### Crystals of space group P4_2/nmc: effective electron mass, lattice parameter c and volume per atom

Effective electron mass, lattice parameter c and volume per atom, calculated with PBEsol in CP2K 2026.2, for 6 crystals of space group P4_2/nmc. Values are below. Mean atomic mass here is a formula value, not an output of the runs.

```
crystal  electron mass (mₑ)  c (Å)  volume per atom (Å³)  mean atomic mass (u)
TiO2                  0.673  5.133                   9.7                  26.6
HfO2                  0.749  5.121                  10.7                  70.2
ZrO2                  0.758  5.187                  11.2                  41.1
SnO2                  0.119  5.513                  12.0                  50.2
LiClO4                0.760  5.215                  14.0                  17.7
RbClO4                0.652  7.412                  17.8                  30.8
```

Most crystals here follow one pattern. The larger the lattice parameter c, the larger the volume per atom. A few break it. One case that does not fit: TiO2 against HfO2. The lattice parameter c of TiO2 is larger (5.133 Å against 5.121 Å). Its volume per atom is smaller (9.7 Å³ against 10.7 Å³). Lattice parameter c is almost equal for TiO2 and LiClO4, at 5.133 Å and 5.215 Å. But volume per atom is 9.7 Å³ for TiO2 and 14.0 Å³ for LiClO4. Lattice parameter c along one group of the periodic table: TiO2 5.133 Å, ZrO2 5.187 Å, HfO2 5.121 Å. No steady direction. For lattice parameter c, RbClO4 is at the top with 7.412 Å and HfO2 at the bottom with 5.121 Å.